# Density and mean nearest-neighbour distance of crystals that contain cadmium

For 9 crystals that contain cadmium, the density and mean nearest-neighbour distance were calculated with PBEsol using VASP, and the results are given below.

| crystal | structure | density (g/cm³) | mean nearest-neighbour distance (Å) |
|---|---|---|---|
| Zn5CdTe6 | Cm | 5.8 | 2.639 |
| In2Cd5Ag | I4/mmm | 8.8 | 3.104 |
| CdSb4 | P2_1/c | 6.3 | 2.846 |
| ScInCd3O6 | R3m | 6.1 | 2.155 |
| Zn5Cd2Ni5 | P-3m1 | 8.4 | 2.496 |
| Cr6CdGe | Pm-3 | 8.3 | 2.223 |
| Cd6SeS5 | P-4m2 | 5.0 | 2.537 |
| Mg5CdTe6 | P31m | 4.1 | 2.789 |
| Zn2CdO3 | P3m1 | 6.1 | 2.011 |

The calculated density was highest for In2Cd5Ag (8.8 g/cm³) and lowest for Mg5CdTe6 (4.1 g/cm³). No clear relation between mean nearest-neighbour distance and density was seen in this table. Although Zn5Cd2Ni5 and Cd6SeS5 were nearly matched in mean nearest-neighbour distance (2.496 Å against 2.537 Å), the density came out at 8.4 g/cm³ for Zn5Cd2Ni5 and 5.0 g/cm³ for Cd6SeS5.